Below are MACE-MPA-0 values of elastic constant C11, formation energy and minimum optical phonon frequency for 8 crystals of three elements, obtained with MACE.

```
crystal   structure  C11 (GPa)  formation energy (eV/atom)  min. optical phonon at Γ (cm⁻¹)
CsReS4     I4_1/amd      17.28                       -0.56                            -29.1
MnFeTe2       P-3m1      84.31                       -0.02                             97.1
Al3Cu2Pt     P4/mmm     117.36                       -0.45                             81.4
HfWS8          P422     126.51                       -0.52                             98.0
Al2CoCu3       P4mm     151.74                       -0.22                            116.6
VCdN2          R-3m     262.21                       -0.26                           -158.9
TiNbRh4       F-43m     284.62                       -0.30                            -71.4
ScAlO3          R3c     367.66                       -3.39                            224.8
```

Sorting by formation energy reveals no consistent pattern in the minimum optical phonon frequency. A mean minimum optical phonon frequency of 140.9 cm⁻¹ holds for the 3 crystals that contain aluminium, compared with -12.9 cm⁻¹ for the others. Phonon frequencies listed as negative are imaginary, so the structure in this form is not dynamically stable.